### Distance to the site's neighbours, change in volume per atom and substitution energy of point defects in crystals that contain oxygen

The distance to the site's neighbours, change in volume per atom and substitution energy below are computed values. We got them with SevenNet-l3i5 in SevenNet, for 9 point defects in crystals that contain oxygen.

```
crystal,crystal structure,defect,mean distance to neighbours (Å),change in volume (%),substitution energy (eV)
ScZnInO4,R3m,"B-doped, cell of 28 atoms",1.51,-0.633,-0.6
GeO2,Pnnm,"N-doped, −1% biaxial strain in the (100) plane, cell of 24 atoms",1.88,0.587,4.7
TiO2,P3_121,"Hf-doped, cell of 27 atoms",1.95,2.195,-0.8
HfTiO4,Pmc2_1,"Nb-doped, cell of 24 atoms",1.96,3.310,1.5
InGaZnO4,R3m,"N-doped, cell of 28 atoms",2.00,0.320,4.3
ZrTiPb2O6,P4mm,"F-doped, cell of 40 atoms",2.09,0.288,-0.9
SiBi12O20,I23,"N-doped, cell of 33 atoms",2.22,0.767,4.3
Zr4Pd2O,Fd-3m,"N-doped, cell of 28 atoms",2.31,-0.138,1.7
La5Sn3O,I4/mcm,"S-doped, cell of 36 atoms",2.69,1.356,2.9
```

For the distance to the site's neighbours, the two ends are S-doped La5Sn3O at 2.69 Å and B-doped ScZnInO4 at 1.51 Å. Compare the substitution energy with the distance to the site's neighbours. There's no clear pattern in this table. These are neutral defects. Any atom added or removed comes from or goes to the pure element.